We calculated the energy above the bulk, layer spacing and mean nearest-neighbour distance of 6 sheets that contain tellurium with rev-vdW-DF2 in VASP. The results are collected in the table below.

| crystal | form | energy above the bulk (J/m²) | layer spacing (Å) | mean nearest-neighbour distance (Å) |
|---|---|---|---|---|
| GaSb3Te2SeS3 | 2 layers | 0.357 | 9.33 | 2.674 |
| Cr2TeSe | 2 layers | 0.399 | 6.42 | 2.473 |
| VTeSe | 3 layers | 0.401 | 6.63 | 2.563 |
| ScSb3Te2Se4 | 2 layers | 0.432 | 9.82 | 2.819 |
| Ge2Sn2TeS3 | 2 layers | 0.518 | 10.83 | 2.573 |
| ZnSnTeSe | 2 layers | 1.163 | 15.25 | 2.701 |

ScSb3Te2Se4 has the largest mean nearest-neighbour distance, 2.819 Å. Cr2TeSe has the smallest, 2.473 Å. The table shows a tendency for the mean nearest-neighbour distance to increase with the layer spacing. Some crystals do not fit this tendency. Compare Ge2Sn2TeS3 and GaSb3Te2SeS3. Ge2Sn2TeS3 has the larger layer spacing, 10.83 Å against 9.33 Å. Its mean nearest-neighbour distance, however, is smaller: 2.573 Å against 2.674 Å.